Calculated maximum atomic spin moment, formation energy and band gap on the k-point mesh: crystals that contain oxygen

Here 8 crystals that contain oxygen are listed with maximum atomic spin moment, formation energy and band gap on the k-point mesh. These values were calculated in VASP with PBE+U. Gaps under 0.1 eV are given as zero. The mean atomic mass is not a calculated result. It follows from the formula.

```
crystal,structure,max. spin moment of an atom (μB),mean atomic mass (u),formation energy (eV/atom),gap on the k-point mesh (eV)
V2CuO4,P-1,1.9,32.78,-2.08,0.0
SrLi2CrO4,P3_121,2.0,27.19,-2.48,2.2
Al2Co2O5,P6_3/mmc,2.7,27.98,-2.39,1.9
KCr3Si2O9,Cmcm,2.9,26.35,-2.71,2.5
Sr2NbMnO6,I4/mmm,3.8,41.91,-2.98,0.3
Li2Mn3SbO8,P31c,3.9,30.60,-2.12,1.1
BaV2Fe2O9,Cmc2_1,4.2,35.35,-2.21,1.9
EuNb2Sb2O9,Cmc2_1,6.7,51.81,-2.67,0.6
```

In most pairs of crystals, the one with the higher mean atomic mass has the smaller band gap on the k-point mesh. The tendency fails for EuNb2Sb2O9 and V2CuO4. The mean atomic mass is 51.81 u for EuNb2Sb2O9 and 32.78 u for V2CuO4. The band gap on the k-point mesh is 0.6 eV for EuNb2Sb2O9 and 0.0 eV for V2CuO4, so that of EuNb2Sb2O9 is larger. At 2.5 eV, KCr3Si2O9 has the largest band gap on the k-point mesh in the table. At the other end stands V2CuO4, with 0.0 eV. These results say nothing about whether each crystal can be synthesized. Some of the crystals exist only on paper.